## Table of defect formation energy and maximum gap near the Fermi level for point defects in crystals that contain phosphorus

So far I have finished 10 point defects in crystals that contain phosphorus. The table shows their defect formation energy and maximum gap near the Fermi level, all calculated with PBEsol in GPAW.

```
crystal    crystal structure                                                                       defect  defect formation energy (eV)  max. gap near the Fermi level (eV)
Al5As3P2                Imm2                             P-on-As antisite (site 1 of 2), cell of 30 atoms                        -0.283                               1.279
BaSrPI                   R3m                                          Sr-on-Ba antisite, cell of 28 atoms                         0.028                               1.379
NiSi3P4                 Fmm2  Li interstitial, +0.75% biaxial strain in the (110) plane, cell of 33 atoms                         0.404                               0.235
BP               zinc blende                                                  B vacancy, cell of 53 atoms                         2.717                               0.457
InP              zinc blende                                           P-on-In antisite, cell of 32 atoms                         2.725                               0.395
B3PN2                     Cm                              P-on-N antisite (site 4 of 4), cell of 36 atoms                         3.107                               0.665
Al4As3P                P-43m                                            As interstitial, cell of 65 atoms                         3.245                               0.215
B12AsP                   R3m                                            B-on-P antisite, cell of 56 atoms                         4.337                               2.232
Al2InAsP2               P3m1                          Al vacancy (next to 1 As and 3 P), cell of 23 atoms                         4.535                               1.190
LuPO4               I4_1/amd                                                  O vacancy, cell of 35 atoms                         4.861                               4.296
```

The values of defect formation energy do not follow the maximum gap near the Fermi level in any obvious way. Among these results, the As interstitial in Al4As3P has the smallest maximum gap near the Fermi level (0.215 eV) and the O vacancy in LuPO4 the largest maximum gap near the Fermi level (4.296 eV). Each defect here is neutral, and its energy assumes that atoms are exchanged with the pure elements.